The table collects calculated volume per atom and density for 12 crystals of two elements. The method was PBEsol, and the unnamed program. The mean atomic mass is not a result of the calculations. It follows directly from the chemical formula.

```json
[
  {"crystal": "LiC", "structure": "Immm", "volume per atom (Å³)": 11.4, "density (g/cm³)": 1.4, "mean atomic mass (u)": 9.48},
  {"crystal": "Li13Sn5", "structure": "P-3m1", "volume per atom (Å³)": 17.5, "density (g/cm³)": 3.6, "mean atomic mass (u)": 37.99},
  {"crystal": "SrTe", "structure": "rock salt", "volume per atom (Å³)": 36.1, "density (g/cm³)": 5.0, "mean atomic mass (u)": 107.61},
  {"crystal": "SiGe9", "structure": "R3m", "volume per atom (Å³)": 22.5, "density (g/cm³)": 5.0, "mean atomic mass (u)": 68.18},
  {"crystal": "SnSe2", "structure": "Fdd2", "volume per atom (Å³)": 30.3, "density (g/cm³)": 5.1, "mean atomic mass (u)": 92.22},
  {"crystal": "Ag2F3", "structure": "R-3c", "volume per atom (Å³)": 15.0, "density (g/cm³)": 6.0, "mean atomic mass (u)": 54.55},
  {"crystal": "FeS", "structure": "NiAs type", "volume per atom (Å³)": 11.7, "density (g/cm³)": 6.2, "mean atomic mass (u)": 43.95},
  {"crystal": "CoAs2", "structure": "P2_1/c", "volume per atom (Å³)": 15.0, "density (g/cm³)": 7.7, "mean atomic mass (u)": 69.59},
  {"crystal": "YNi2", "structure": "cubic Laves", "volume per atom (Å³)": 14.7, "density (g/cm³)": 7.8, "mean atomic mass (u)": 68.76},
  {"crystal": "HfBr2", "structure": "fluorite", "volume per atom (Å³)": 23.1, "density (g/cm³)": 8.1, "mean atomic mass (u)": 112.77},
  {"crystal": "Bi7Br3", "structure": "C2/m", "volume per atom (Å³)": 32.9, "density (g/cm³)": 8.6, "mean atomic mass (u)": 170.26},
  {"crystal": "Au8Sn", "structure": "I4/mmm", "volume per atom (Å³)": 17.6, "density (g/cm³)": 17.8, "mean atomic mass (u)": 188.27}
]
```

Looking down the column for volume per atom, we find the largest value for SrTe (36.1 Å³) and the smallest for LiC (11.4 Å³). Crystals with a higher mean atomic mass mostly have a larger volume per atom as well. Not every pair fits, however. For YNi2 and Li13Sn5 the mean atomic mass is 68.76 u and 37.99 u, and the volume per atom is 14.7 Å³ and 17.5 Å³, so the higher mean atomic mass here goes with the smaller volume per atom.